**Crystals of space group P4/mmm and their mean nearest-neighbour distance and density**

We calculated the mean nearest-neighbour distance and density of 8 crystals of space group P4/mmm. The method was PBEsol. The calculations ran in GPAW 26.7.0. The mean atomic mass was not calculated. It is taken from the formula.

```json
[
  {"crystal": "NiPd", "mean atomic mass (u)": 83, "mean nearest-neighbour distance (Å)": 2.59, "density (g/cm³)": 10.8},
  {"crystal": "NbZn2Fe", "mean atomic mass (u)": 70, "mean nearest-neighbour distance (Å)": 2.61, "density (g/cm³)": 8.3},
  {"crystal": "HfTi2PbS6", "mean atomic mass (u)": 67, "mean nearest-neighbour distance (Å)": 2.51, "density (g/cm³)": 5.8},
  {"crystal": "Y3InP3N", "mean atomic mass (u)": 61, "mean nearest-neighbour distance (Å)": 2.70, "density (g/cm³)": 5.0},
  {"crystal": "CsRbCa2Cl6", "mean atomic mass (u)": 51, "mean nearest-neighbour distance (Å)": 2.89, "density (g/cm³)": 2.8},
  {"crystal": "Ca4SiGe", "mean atomic mass (u)": 44, "mean nearest-neighbour distance (Å)": 3.08, "density (g/cm³)": 2.4},
  {"crystal": "Sc2AlGaN4", "mean atomic mass (u)": 30, "mean nearest-neighbour distance (Å)": 2.14, "density (g/cm³)": 4.9},
  {"crystal": "CaSiB12", "mean atomic mass (u)": 14, "mean nearest-neighbour distance (Å)": 1.85, "density (g/cm³)": 2.3}
]
```

The largest mean nearest-neighbour distance in the table belongs to Ca4SiGe, at 3.08 Å. The smallest belongs to CaSiB12, at 1.85 Å. Sort the crystals by mean atomic mass. The mean nearest-neighbour distance then follows no clear trend.